All entries are calculated values: the bulk modulus, elastic constant C13 and elastic constant C44 of 19 crystals of space group R-3m, computed with PET-OMAD-S using UPET.

```
crystal,bulk modulus (GPa),C13 (GPa),C44 (GPa)
NbMo4,223.78,173.47,20.1
ZrTaGe2,137.48,117.86,102.6
Hf2AsC,169.48,116.22,122.6
Ta3Al4C6,220.61,113.44,145.4
Hf3Sn3N8,191.89,111.83,62.3
ScAl2BiN4,203.10,109.33,114.6
Hf5Al2C3,138.53,74.24,96.9
MgHfP2,90.56,64.13,49.9
LuTlS2,50.02,40.06,28.3
SnPbSe2,46.40,39.68,42.0
Ge2SeS3,55.77,25.41,31.4
SiSn3S8,45.50,24.86,30.4
NaYS2,47.36,23.87,28.9
Mg4ZnSb,40.49,23.86,28.9
Ca4Ag2PbBi,40.01,23.12,19.9
KLaS2,36.57,21.07,19.9
Ca2SbI,26.69,14.96,14.2
RbLaO2,88.64,12.34,37.0
Ge2B13,138.39,11.83,73.1
```

Elastic constant C13 and bulk modulus are positively correlated in this set: crystals whose elastic constant C13 is higher mostly have a higher bulk modulus. Compared with Ge2B13, SnPbSe2 combines a higher elastic constant C13 (39.68 GPa versus 11.83 GPa) with a lower bulk modulus (46.40 GPa versus 138.39 GPa), contrary to the tendency stated above. For the crystals that contain carbon, 3 in number, the elastic constant C13 averages 101.30 GPa. The others average 52.35 GPa.